Calculation setup: PW91, code SIESTA. The table gives lattice parameter a and formation energy for 12 crystals of space group P3m1 that contain carbon. Mean atomic mass comes from the formula alone, not from the calculations.

```
crystal	mean atomic mass (u)	a (Å)	formation energy (eV/atom)
SiC	20	3.11	-0.25
WSiC2	59	3.13	0.18
HfMoCN	75	3.03	-0.82
Si2PbC3	50	3.33	0.58
ZrHfCN	74	3.22	-1.37
Si2SnC3	35	3.28	0.27
HfNbCN	74	3.13	-1.21
Si2SnC5	29	3.13	0.82
HfTiCN	63	3.11	-1.30
Ge5C7	37	2.97	0.78
VSiC2	26	3.14	-0.03
MoSiC2	37	3.14	0.16
```

The largest lattice parameter a in the table belongs to Si2PbC3 (3.33 Å), the smallest to Ge5C7 (2.97 Å). Knowing the lattice parameter a of a crystal here tells you little about its mean atomic mass. 7 of the crystals contain silicon. Their mean lattice parameter a is 3.18 Å, compared with 3.09 Å for the rest.

Calculations of this kind don't show whether all of these crystals can be made. Some of them exist only on paper.